**Density of states near the Fermi level and Fermi velocity for a set of crystals that contain gold**

For 9 crystals that contain gold, the table gives the density of states near the Fermi level and Fermi velocity as calculated with WC in Quantum ESPRESSO 7.5. Unlike the other columns, the mean atomic mass is fixed by the chemical formula.

| crystal | structure | mean atomic mass (u) | DOS within 0.2 eV of the Fermi level (states/eV per atom) | mean Fermi velocity (×10⁵ m/s) |
|---|---|---|---|---|
| ZnAu | CsCl type | 131 | 0.24 | 14.57 |
| Ag3Au | Cu3Au type | 130 | 0.26 | 10.76 |
| CdAu | NiAs type | 155 | 0.27 | 11.27 |
| AuSn | NiAs type | 158 | 0.33 | 11.44 |
| Li3Au | Cu3Au type | 54 | 0.33 | 7.07 |
| In2Au | antifluorite | 142 | 0.35 | 11.22 |
| AuSn2 | fluorite | 145 | 0.54 | 9.54 |
| MnAu | CsCl type | 126 | 0.60 | 6.19 |
| CoAuAs2 | P-3m1 | 101 | 0.67 | 4.18 |

The Fermi velocity tends to fall as the density of states near the Fermi level rises. An exception: AuSn, with a higher density of states near the Fermi level than Ag3Au (0.33 states/eV per atom against 0.26 states/eV per atom), has a Fermi velocity of 11.44 ×10⁵ m/s, which is higher than the 10.76 ×10⁵ m/s of Ag3Au. The highest Fermi velocity belongs to ZnAu (14.57 ×10⁵ m/s), the lowest Fermi velocity to CoAuAs2 (4.18 ×10⁵ m/s).